10 crystals that contain barium listed. Their band gaps were calculated with PW91, run in FLEUR MaX-R8.1. Geometry came from an earlier relaxation with PBE, not with the method used here. Mean atomic mass is not a calculated result. It follows from the formula.

| crystal | structure | band gap (eV) | mean atomic mass (u) |
|---|---|---|---|
| Cs2BaZrS4 | P-3m1 | 0.0 | 77.83 |
| BaPbO3 | cubic perovskite | 0.0 | 78.51 |
| BaNbO3 | cubic perovskite | 0.0 | 55.65 |
| BaSrTi2O6 | P4/mmm | 1.8 | 41.67 |
| BaTiO3 | P4mm | 1.8 | 46.64 |
| BaCaTi2O6 | P4/mmm | 1.8 | 36.91 |
| Ba2ZrSnO6 | P4/mmm | 2.0 | 58.06 |
| BaTiO3 | R3m | 2.6 | 46.64 |
| Ba2TaBiO6 | Fm-3m | 2.7 | 76.06 |
| BaSrHf2O6 | Fm-3m | 3.7 | 67.79 |

Sorting by band gap says little about mean atomic mass here.